Using r2SCAN+rVV10 in VASP, we computed the band gaps of 13 crystals that contain lithium. The table summarizes what came out. Before these calculations, all structures had been relaxed with PBE. Do not count the mean atomic mass among the computed results. It is fixed by the formula.

```
crystal	structure	mean atomic mass (u)	band gap (eV)
LiMg6GaO8	P4/mmm	21.9	3.0
LiGeBO4	I-4	22.1	5.1
Li3PS4	I-42m	22.5	3.1
Li3PSe2S2	Fmm2	34.2	2.5
LiNbSO	Pmm2	37.0	0.0
Li2TaNbO6	R3	38.4	3.9
LiNi3C	Pm-3m	39.0	0.0
Li2TaSbO6	P4/m	41.3	2.1
Li4SiGeSe6	Cm	50.2	1.9
LiMg2In2Ni3	P-4m2	57.7	0.0
Li2AgSn	F-43m	60.1	0.0
LiMg2In2Pd3	P-4m2	75.6	0.0
Li2NiAg4Pt	R-3m	87.4	0.0
```

Sorting by mean atomic mass and by band gap gives broadly opposite orders, since crystals with a higher mean atomic mass tend to have a smaller band gap. Li4SiGeSe6 and LiNbSO go against this tendency. The mean atomic mass of Li4SiGeSe6 (50.2 u) is higher than that of LiNbSO (37.0 u), yet its band gap (1.9 eV) is larger than the band gap of LiNbSO (0.0 eV). Li2TaNbO6 and LiMg6GaO8 are a further exception. The mean atomic mass is higher for Li2TaNbO6 (38.4 u) than for LiMg6GaO8 (21.9 u), but the band gap does not follow, since 3.9 eV for Li2TaNbO6 is larger than 3.0 eV for LiMg6GaO8.